For 11 films with (111) faces, the following table gives the mean nearest-neighbour distance, electron affinity, minimum direct gap and surface energy. All values were calculated with r2SCAN, using VASP.

```
crystal        crystal structure    film  mean nearest-neighbour distance (Å)  electron affinity (eV)  minimum direct gap (eV)  surface energy (J/m²)
Cs2SnI6(111)               Fm-3m  13.3 Å                                 3.15                   5.204                    0.718                    0.1
Cs2PtI6(111)               Fm-3m  19.5 Å                                 3.00                   4.747                    0.915                    0.1
Mg2Sn(111)          antifluorite  11.8 Å                                 2.88                   2.979                    1.406                    0.5
Rb2PdCl6(111)              Fm-3m   5.7 Å                                 2.57                   5.252                    1.799                    0.1
K2PtBr6(111)               Fm-3m   6.1 Å                                 2.69                   4.749                    1.867                    0.1
Cs2TeI6(111)               Fm-3m   6.7 Å                                 3.19                   4.050                    2.038                    0.1
Cs2SeBr6(111)              Fm-3m   6.2 Å                                 2.85                   4.067                    2.471                    0.1
Rb2SnCl6(111)              Fm-3m  17.5 Å                                 2.69                   4.023                    3.184                    0.1
Cs2SnCl6(111)              Fm-3m  17.9 Å                                 2.72                   3.808                    3.308                    0.1
Li2Se(111)          antifluorite  17.4 Å                                 2.57                   1.105                    3.872                    0.3
CaCl2(111)              fluorite  11.5 Å                                 2.90                   2.017                    5.676                    0.2
```

No crystal in the table exceeds CaCl2(111) in minimum direct gap, which reaches 5.676 eV there, and none falls below Cs2SnI6(111), at 0.718 eV. By and large, the minimum direct gap falls as the electron affinity rises in this table, so that a larger electron affinity usually means a smaller minimum direct gap. Compare Cs2SeBr6(111) with Mg2Sn(111). The electron affinity of Cs2SeBr6(111) is 4.067 eV, that of Mg2Sn(111) 2.979 eV, and yet the minimum direct gap of Cs2SeBr6(111) (2.471 eV) is larger than that of Mg2Sn(111) (1.406 eV). Averaged over the 3 crystals that contain iodine, the minimum direct gap is 1.224 eV. Over the remaining crystals it is 2.948 eV.